### Crystals of space group Cm that contain nickel and their calculated formation energy and bulk modulus

The formation energy and bulk modulus of the 12 crystals of space group Cm that contain nickel in the following table are calculated values, obtained with PET-OMat-S as implemented in UPET.

| crystal | formation energy (eV/atom) | bulk modulus (GPa) |
|---|---|---|
| Hf6CoNi3Si6 | -0.858 | 166.1 |
| Al6Ni3PtRu2 | -0.736 | 174.4 |
| Ni7PtSi8 | -0.494 | 166.3 |
| Ni8Si5Ge3 | -0.391 | 151.9 |
| CoNi2RuSi8 | -0.383 | 157.4 |
| AlCoNi | -0.302 | 167.3 |
| AlNiCu | -0.276 | 142.0 |
| MnCo2NiB2 | -0.273 | 221.5 |
| Al4Ni8BiSb3 | -0.272 | 115.4 |
| TaNbAl4Ni2 | -0.250 | 138.7 |
| FeCoNi4Pt3 | -0.123 | 119.5 |
| Sr3Zr3Co2Ni2 | 0.092 | 39.7 |

- In general, a higher bulk modulus goes along with a lower formation energy in this set.
- The tendency does not hold for every pair. MnCo2NiB2 has the higher bulk modulus (221.5 GPa against 166.1 GPa for Hf6CoNi3Si6), yet its formation energy of -0.273 eV/atom is higher than that of Hf6CoNi3Si6, at -0.858 eV/atom.
- AlCoNi and Ni8Si5Ge3 likewise depart from the tendency, since AlCoNi has the higher bulk modulus (167.3 GPa versus 151.9 GPa) while its formation energy of -0.302 eV/atom is higher than the -0.391 eV/atom found for Ni8Si5Ge3.